The table lists the band gap, ionisation energy and electron affinity of 9 films that contain chlorine, calculated with LDA in Quantum ESPRESSO. The geometries come from an earlier relaxation with PBEsol.

```
crystal,crystal structure,film,band gap (eV),ionisation energy (eV),electron affinity (eV)
BaCl2(001),–,"9 Å, Cl at the surface",5.1,7.06,1.919
Ba2BrCl3(001),–,"9 Å, Br at the surface",4.9,7.05,2.117
Ba2ICl3(001),–,"9 Å, I at the surface",4.1,6.64,2.512
Li5BrCl4(010),Immm,10.3 Å,4.8,6.41,1.592
Ba2Cl3F(001),–,"9 Å, F at the surface",4.8,6.37,1.547
CsCl(110),rock salt,12.2 Å,4.1,5.72,1.651
AgCl(001),–,"11 Å, Ag at the surface",0.8,5.72,4.902
CuCl(110),zinc blende,5.6 Å,1.5,5.63,4.173
Cd2PCl(11-20),R3m,8.6 Å,0.9,5.59,4.668
```

Of the crystals listed, AgCl(001) has the largest electron affinity, at 4.902 eV, and Ba2Cl3F(001) the smallest electron affinity, at 1.547 eV. The electron affinity and the band gap tend to move in opposite directions across the table. A counterexample is BaCl2(001), whose electron affinity of 1.919 eV is larger than the 1.547 eV of Ba2Cl3F(001), while its band gap, 5.1 eV, is larger than the 4.8 eV found for Ba2Cl3F(001). Among the crystals, 4 contain barium. Their mean electron affinity is 2.024 eV, that of the others 3.397 eV.